## Crystals that contain oxygen: effective electron mass, effective hole mass and band gap

Calculated values of effective electron mass, effective hole mass and band gap are given below for 8 crystals that contain oxygen. All calculations used PBEsol+U and were run in VASP 6.6.1.

| crystal | structure | electron mass (mₑ) | hole mass (mₑ) | band gap (eV) |
|---|---|---|---|---|
| ZnAl3GaCdO8 | R3m | 0.30 | 1.096 | 2.915 |
| TiSnPb2O6 | I4mm | 0.32 | 0.626 | 2.438 |
| ZnSiO3 | Imm2 | 0.35 | 1.011 | 3.278 |
| SnO2 | rutile | 0.18 | 1.383 | 0.860 |
| Hf3GeO8 | P2/m | 0.52 | 1.850 | 2.477 |
| LiCoO2 | R-3m | 1.57 | 3.439 | 2.446 |
| Si3GeO8 | P2/m | 0.46 | 1.242 | 3.674 |
| MnO2 | P4_2nm | 0.52 | 1.677 | 0.499 |

- The largest effective hole mass belongs to LiCoO2 (3.439 mₑ) and the smallest to TiSnPb2O6 (0.626 mₑ).
- The data suggest that the effective hole mass is generally larger for crystals with a larger effective electron mass.
- ZnSiO3 and SnO2 are an exception: the effective electron mass of ZnSiO3 is larger (0.35 mₑ against 0.18 mₑ), but its effective hole mass of 1.011 mₑ is smaller than that of SnO2 (1.383 mₑ).